Table of mean nearest-neighbour distance, formation energy, density of states near the Fermi level and density for crystals that contain titanium

The table below lists the mean nearest-neighbour distance, formation energy, density of states near the Fermi level and density of 10 crystals that contain titanium, calculated with PBEsol in SIESTA.

| crystal | structure | mean nearest-neighbour distance (Å) | formation energy (eV/atom) | DOS within 0.2 eV of the Fermi level (states/eV per atom) | density (g/cm³) |
|---|---|---|---|---|---|
| Ti2Co | antifluorite | 2.47 | 0.0143 | 0.943 | 5.51 |
| Ti2V2Si3Ge | Pm | 2.45 | −0.5740 | 0.687 | 5.22 |
| SrTiGa2Pt2 | Imm2 | 2.66 | −0.6483 | 0.672 | 9.60 |
| TiTaSi2 | R-3m | 2.53 | −0.3225 | 0.599 | 7.26 |
| Ti2NiRuSi2 | R-3m | 2.43 | −0.4156 | 0.537 | 5.68 |
| ZrTi2TaSi4 | Pm | 2.50 | −0.8129 | 0.450 | 6.48 |
| Ca2TiMoO6 | Fm-3m | 2.10 | −2.9346 | 0.313 | 4.54 |
| TiTa2Si2 | P4/mbm | 2.50 | −0.7560 | 0.283 | 10.18 |
| Ti3TaC4 | Pm-3m | 2.17 | −0.9642 | 0.219 | 7.56 |
| Ba2TiSbS6 | P-3m1 | 2.65 | −1.4955 | 0.167 | 4.43 |

The highest formation energy in the table belongs to Ti2Co, at 0.0143 eV/atom, and the lowest to Ca2TiMoO6, at −2.9346 eV/atom. As a rule, though not in every case, the density of states near the Fermi level is higher where the formation energy is higher. The tendency does not hold for TiTaSi2 and Ti2V2Si3Ge. The formation energy is −0.3225 eV/atom for TiTaSi2 and −0.5740 eV/atom for Ti2V2Si3Ge, while the density of states near the Fermi level is 0.599 states/eV per atom and 0.687 states/eV per atom respectively, so the density of states near the Fermi level of TiTaSi2 is lower. A second departure from the trend is found for Ti2NiRuSi2 and SrTiGa2Pt2. Although the formation energy of Ti2NiRuSi2 is higher (−0.4156 eV/atom compared with −0.6483 eV/atom), its density of states near the Fermi level is lower, at 0.537 states/eV per atom against 0.672 states/eV per atom for SrTiGa2Pt2.